### Calculated values of defect formation energy and outward shift of the neighbours for hydrogen vacancies

The table lists 7 hydrogen vacancies together with their defect formation energy and outward shift of the neighbours, calculated with PET-OMat-S+D3(BJ) in UPET.

\begin{tabular}{lrrrr}
\hline
crystal & crystal structure & defect & defect formation energy (eV) & mean outward shift of neighbours (Å) \\
\hline
KLaZnH6 & P3m1 & H vacancy (site 2 of 2), cell of 53 atoms & 0.9 & 0.2 \\
AlH3 & Fd-3m & H vacancy, cell of 63 atoms & 1.0 & 0.3 \\
LuHS & P4/nmm & H vacancy, cell of 23 atoms & 1.4 & 0.0 \\
LiH3CS3 & Pna2\_1 & H vacancy (site 3 of 3), cell of 63 atoms & 1.1 & 0.5 \\
Sr2FeH6 & Fm-3m & H vacancy, cell of 35 atoms & 1.6 & 0.0 \\
CsCaH3 & cubic perovskite & H vacancy, cell of 39 atoms & 1.2 & 0.1 \\
LiH2N & I-4 & H vacancy (site 1 of 2), cell of 31 atoms & 2.6 & 0.0 \\
\hline
\end{tabular}

The highest defect formation energy in the table belongs to the H vacancy in LiH2N, with 2.6 eV, and the lowest to the H vacancy in KLaZnH6, with 0.9 eV. The defect formation energy and the outward shift of the neighbours tend to move in opposite directions across the table. The tendency does not hold for the H vacancy in LiH3CS3 and the H vacancy in KLaZnH6. With a defect formation energy of 1.1 eV, the H vacancy in LiH3CS3 exceeds the H vacancy in KLaZnH6 (0.9 eV), but the outward shift of the neighbours of the H vacancy in LiH3CS3, 0.5 Å, is larger than that of the H vacancy in KLaZnH6, 0.2 Å. Each defect is neutral, and its energy is computed for atoms exchanged with the pure elements.